The table gives the mean nearest-neighbour distance, Debye temperature and Young's modulus of 7 crystals of space group Fmm2, all of which I computed at the PBEsol level using the unnamed code.

| crystal | mean nearest-neighbour distance (Å) | elastic Debye temperature (K) | Young's modulus (GPa) |
|---|---|---|---|
| TiTa3Si2 | 2.58 | 445 | 323.63 |
| HfTa3Si2 | 2.61 | 408 | 321.87 |
| ZrTa3Si2 | 2.62 | 428 | 313.11 |
| Si2GeSn | 2.44 | 318 | 82.45 |
| ThLa3Zn2 | 3.01 | 175 | 53.05 |
| CdAg2GeSe2S2 | 2.38 | 201 | 44.41 |
| In2Ag2TeSe3 | 2.62 | 170 | 38.51 |

In general, the Debye temperature is higher where the Young's modulus is higher, although the trend is not strict. Compare HfTa3Si2 and ZrTa3Si2. The Young's modulus of HfTa3Si2 is higher (321.87 GPa against 313.11 GPa), but its Debye temperature is lower (408 K against 428 K), contrary to the tendency. I find a mean Young's modulus of 319.54 GPa for the 3 crystals that contain tantalum, and of 54.60 GPa for all others.